Calculated distance to the site's neighbours and change in volume per atom for point defects in crystals that contain copper

For 11 point defects in crystals that contain copper, we calculated the distance to the site's neighbours and change in volume per atom with PET-MAD-S 1.6 in UPET, and the results are gathered in the table below.

```
crystal	crystal structure	defect	mean distance to neighbours (Å)	change in volume (%)
ScInCu	P6_3/mmc	Hf-doped, cell of 36 atoms	3.02	-0.052
In2Cu3Pd3	Pmm2	8.33% Au	2.76	1.296
NaCu4S4	P-3m1	6.25% I	2.74	2.867
Nb2Al5Cu2Rh5	P4mm	10% Sn	2.67	1.643
ZnCu2GeTe4	I-42m	Al-doped, cell of 32 atoms	2.66	0.627
Al4CuPt3	R3	Si-doped, cell of 32 atoms	2.57	-0.176
MgAl2Cu	Cmcm	12.5% Ni	2.53	-0.532
CuSe2	Pa-3	12.5% S	2.42	-1.951
Cu2SeBr	R3m	14.3% Cl	2.38	-1.040
YCuAs2	P4/nmm	Si-doped, cell of 32 atoms	2.38	-0.252
Cu4ICl3	R3m	Se-doped, −1% biaxial strain in the (111) plane, cell of 32 atoms	2.29	-1.217
```

- Among these crystals, Hf-doped ScInCu has the largest distance to the site's neighbours, at 3.02 Å, and Se-doped Cu4ICl3 the smallest distance to the site's neighbours, at 2.29 Å.
- Crystals with a larger change in volume per atom mostly have a larger distance to the site's neighbours as well, although this is a tendency rather than a strict rule.
- Not every pair follows this. Although Nb2Al5Cu2Rh5 with 10% Sn has a larger change in volume per atom than Hf-doped ScInCu (1.643 % against -0.052 %), its distance to the site's neighbours is smaller (2.67 Å against 3.02 Å).